Point defects in crystals that contain sulfur: calculated outward shift of the neighbours and maximum shift of a host atom

We begin with a table of 19 point defects in crystals that contain sulfur. It shows the outward shift of the neighbours and maximum shift of a host atom of each crystal, calculated in UPET with PET-OMAD-S.

```json
[
  {"crystal": "CdHgSeS", "crystal structure": "R3m", "defect": "Hg-on-Cd antisite, cell of 28 atoms", "mean outward shift of neighbours (Å)": 0.02, "max. shift of a host atom (Å)": 0.025},
  {"crystal": "Cd2SeS", "crystal structure": "R-3m", "defect": "Se-on-S antisite, cell of 28 atoms", "mean outward shift of neighbours (Å)": 0.07, "max. shift of a host atom (Å)": 0.071},
  {"crystal": "CdPb2SeS2", "crystal structure": "P3m1", "defect": "S-on-Se antisite, cell of 24 atoms", "mean outward shift of neighbours (Å)": -0.06, "max. shift of a host atom (Å)": 0.082},
  {"crystal": "ZnCd3SeS3", "crystal structure": "P3m1", "defect": "Se-on-S antisite (site 2 of 3), cell of 32 atoms", "mean outward shift of neighbours (Å)": 0.08, "max. shift of a host atom (Å)": 0.112},
  {"crystal": "CuS2", "crystal structure": "Pa-3", "defect": "S vacancy, cell of 23 atoms", "mean outward shift of neighbours (Å)": -0.05, "max. shift of a host atom (Å)": 0.129},
  {"crystal": "BaMo6S8", "crystal structure": "R-3", "defect": "S vacancy (4-fold site), cell of 29 atoms", "mean outward shift of neighbours (Å)": 0.04, "max. shift of a host atom (Å)": 0.143},
  {"crystal": "Zn3CdS4", "crystal structure": "P-43m", "defect": "Cd-on-Zn antisite, cell of 32 atoms", "mean outward shift of neighbours (Å)": 0.16, "max. shift of a host atom (Å)": 0.159},
  {"crystal": "ZnCdSeS", "crystal structure": "Cm", "defect": "Se-on-Cd antisite (site 1 of 3), cell of 36 atoms", "mean outward shift of neighbours (Å)": 0.05, "max. shift of a host atom (Å)": 0.171},
  {"crystal": "Zn3Hg2S5", "crystal structure": "R3m", "defect": "Hg-on-Zn antisite (site 3 of 3), cell of 30 atoms", "mean outward shift of neighbours (Å)": 0.17, "max. shift of a host atom (Å)": 0.172},
  {"crystal": "Ge2TeS", "crystal structure": "R3m", "defect": "Te-on-Ge antisite (6-fold site), cell of 28 atoms", "mean outward shift of neighbours (Å)": 0.14, "max. shift of a host atom (Å)": 0.202},
  {"crystal": "SnPbTeS", "crystal structure": "R3m", "defect": "Sn vacancy, cell of 27 atoms", "mean outward shift of neighbours (Å)": 0.05, "max. shift of a host atom (Å)": 0.203},
  {"crystal": "CdZnS2", "crystal structure": "R3m", "defect": "Cd vacancy (site 2 of 2), cell of 31 atoms", "mean outward shift of neighbours (Å)": -0.20, "max. shift of a host atom (Å)": 0.260},
  {"crystal": "NbCo2SbS2", "crystal structure": "Pmn2_1", "defect": "Sb vacancy, cell of 23 atoms", "mean outward shift of neighbours (Å)": 0.14, "max. shift of a host atom (Å)": 0.329},
  {"crystal": "Ta3SnS6", "crystal structure": "P6_3/mcm", "defect": "Sn-on-S antisite, cell of 40 atoms", "mean outward shift of neighbours (Å)": 0.06, "max. shift of a host atom (Å)": 0.337},
  {"crystal": "Zr2CS", "crystal structure": "P6_3/mmc", "defect": "Zr-on-C antisite, cell of 32 atoms", "mean outward shift of neighbours (Å)": 0.19, "max. shift of a host atom (Å)": 0.394},
  {"crystal": "Sn4Se3S5", "crystal structure": "R3m", "defect": "Se vacancy, cell of 23 atoms", "mean outward shift of neighbours (Å)": 0.08, "max. shift of a host atom (Å)": 0.510},
  {"crystal": "CdCu3S4", "crystal structure": "P3m1", "defect": "S vacancy (site 4 of 4), cell of 31 atoms", "mean outward shift of neighbours (Å)": 0.55, "max. shift of a host atom (Å)": 0.564},
  {"crystal": "Zn6TeSe3S2", "crystal structure": "P3m1", "defect": "S vacancy (site 1 of 2), cell of 35 atoms", "mean outward shift of neighbours (Å)": -0.22, "max. shift of a host atom (Å)": 0.731},
  {"crystal": "ZnCd5Se3S3", "crystal structure": "P3m1", "defect": "S vacancy (site 1 of 3), cell of 47 atoms", "mean outward shift of neighbours (Å)": -0.25, "max. shift of a host atom (Å)": 0.752}
]
```

For the crystals listed, outward shift of the neighbours and maximum shift of a host atom appear to be unrelated. Of the crystals in the table, the S vacancy in CdCu3S4 has the largest outward shift of the neighbours, 0.55 Å, and the S vacancy in ZnCd5Se3S3 has the smallest, -0.25 Å.